For 11 crystals of space group R3m, the band gaps given below were obtained from HSE06 calculations performed with VASP. Structural relaxation had been carried out beforehand using PBEsol. The mean atomic mass is not a calculated quantity but follows directly from the chemical formula. These results do not imply that all of the crystals can be prepared. Calculations of this kind are silent on that question, and some of the structures are hypothetical.

| crystal | mean atomic mass (u) | band gap (eV) |
|---|---|---|
| AlBN2 | 16.5 | 4.41 |
| GaAlN2 | 31.2 | 3.89 |
| ScFeSb2O6 | 44.0 | 3.61 |
| ZrGe2N4 | 41.8 | 2.11 |
| MgZn3CdSe5 | 72.8 | 2.09 |
| Tl3SbSe3 | 138.8 | 1.37 |
| AlBP2 | 24.9 | 1.14 |
| AlBAs2 | 46.9 | 1.10 |
| GaB3Sb3P | 62.3 | 0.20 |
| GeSn3Se4 | 93.1 | 0.00 |
| InSbSe3 | 94.7 | 0.00 |

Down the group, the band gap decreases at each step: AlBN2 4.41 eV, AlBP2 1.14 eV, AlBAs2 1.10 eV. The data indicate an inverse tendency: where the band gap is larger, the mean atomic mass is mostly lower. Not all crystals follow this pattern. The band gap is larger for ScFeSb2O6 (3.61 eV) than for AlBP2 (1.14 eV), whereas the mean atomic mass of ScFeSb2O6 (44.0 u) is higher than that of AlBP2 (24.9 u). The mean band gap is 3.47 eV for the 3 crystals that contain nitrogen and 1.19 eV for the rest of the set.